The table lists the formation energy, density and volume per atom of 12 crystals that contain tellurium, calculated with WC in SIESTA 5.4.2. Mean atomic masses were taken from the chemical formulas, not from the calculations.

```
crystal      structure  formation energy (eV/atom)  mean atomic mass (u)  density (g/cm³)  volume per atom (Å³)
RbBiTe2       P6_3/mmc                      −0.657                 137.4            5.993                  38.1
Pb2TeS          P4/mmm                      −0.458                 143.5            7.885                  30.2
Zn5CdTe3Se3       P3m1                      −0.387                  88.3            5.457                  26.9
In2TeS            Ama2                      −0.370                  97.3            5.740                  28.2
Zn5HgTe3Se3       P3m1                      −0.352                  95.6            5.882                  27.0
Cd3Te2S          P-3m1                      −0.335                 104.1            6.998                  24.7
Zn3Te2S          P-3m1                      −0.248                  80.6            6.451                  20.7
Cd2Hg5Te7          R3m                      −0.197                 151.5            7.110                  35.4
Hg3Te2Se        C222_1                      −0.185                 156.0            7.719                  33.6
Ge3Te2S          P-3m1                      −0.169                  84.2            5.809                  24.1
GeBi2Te2Se2       Imm2                      −0.130                 129.1            6.970                  30.8
GeSb2Te2Se2       Imm2                      −0.077                 104.2            5.897                  29.3
```

GeSb2Te2Se2 had the highest formation energy, at −0.077 eV/atom, and RbBiTe2 the lowest, at −0.657 eV/atom. In this set, the formation energy did not follow the density in any clear way. The 3 crystals that contain germanium had a mean formation energy of −0.125 eV/atom. The others had a mean of −0.354 eV/atom. For RbBiTe2 the density was 5.993 g/cm³ and the formation energy −0.657 eV/atom. For GeSb2Te2Se2 the density was close, at 5.897 g/cm³, but the formation energy was −0.077 eV/atom.